We calculated change in volume per atom, density of states near the Fermi level and distance to the site's neighbours for 13 point defects in crystals that contain aluminium with PBE, using VASP 6.6.1, and put the results in the table below.

\begin{tabular}{lrrrrr}
\hline
crystal & crystal structure & defect & change in volume (\%) & DOS within 0.4 eV of the Fermi level (states/eV per atom) & mean distance to neighbours (Å) \\
\hline
CaAl2 & cubic Laves & Zn-doped, cell of 24 atoms & -0.35 & 0.53 & 2.816 \\
ZrAlNi & P-62m & 16.7\% Ga & -0.27 & 0.59 & 2.847 \\
Al3Ni & Pnma & 4.17\% Ga & 0.22 & 0.29 & 2.748 \\
Al3InC3 & P-6m2 & Tl-doped, cell of 28 atoms & 0.36 & 0.26 & 2.169 \\
AlGaAsN & Pmm2 & 12.5\% Si & 0.46 & 0.09 & 1.790 \\
Ti2Al3Ru3 & P-4m2 & Pd-doped, cell of 32 atoms & 0.55 & 0.65 & 2.817 \\
Al3CoNiRu & P3m1 & 16.7\% Pd & 0.56 & 0.48 & 2.574 \\
Zn2Al5 & C2/m & 4\% Ge & 0.62 & 0.36 & 2.882 \\
Ti5Al2C3 & R-3m & 11.1\% B & 1.00 & 0.38 & 2.185 \\
Al2CoCu & P4/mmm & 12.5\% Ru & 1.03 & 0.38 & 2.527 \\
TiAl & WC type & Pb-doped, cell of 36 atoms & 1.80 & 1.09 & 2.961 \\
Al4Ni3Pt & P4/mmm & 16.7\% Ag & 4.46 & 0.38 & 2.609 \\
Al2NiRu & P4mm & 16.7\% Sn & 4.71 & 0.48 & 2.877 \\
\hline
\end{tabular}

Pb-doped TiAl has the largest distance to the site's neighbours here, 2.961 Å. At the other end is AlGaAsN with 12.5% Si, with 1.790 Å. There's a general trend here: the higher the density of states near the Fermi level, the larger the distance to the site's neighbours, more or less. It doesn't hold for Al3CoNiRu with 16.7% Pd compared with Zn2Al5 with 4% Ge. Its density of states near the Fermi level is higher (0.48 states/eV per atom against 0.36 states/eV per atom), yet its distance to the site's neighbours, at 2.574 Å, is smaller than that of Zn2Al5 with 4% Ge, at 2.882 Å. There's a further exception with Al3Ni with 4.17% Ga and Ti5Al2C3 with 11.1% B. The density of states near the Fermi level of Ti5Al2C3 with 11.1% B (0.38 states/eV per atom) is higher than that of Al3Ni with 4.17% Ga (0.29 states/eV per atom), and yet the distance to the site's neighbours of Ti5Al2C3 with 11.1% B, 2.185 Å, is smaller than that of Al3Ni with 4.17% Ga, 2.748 Å.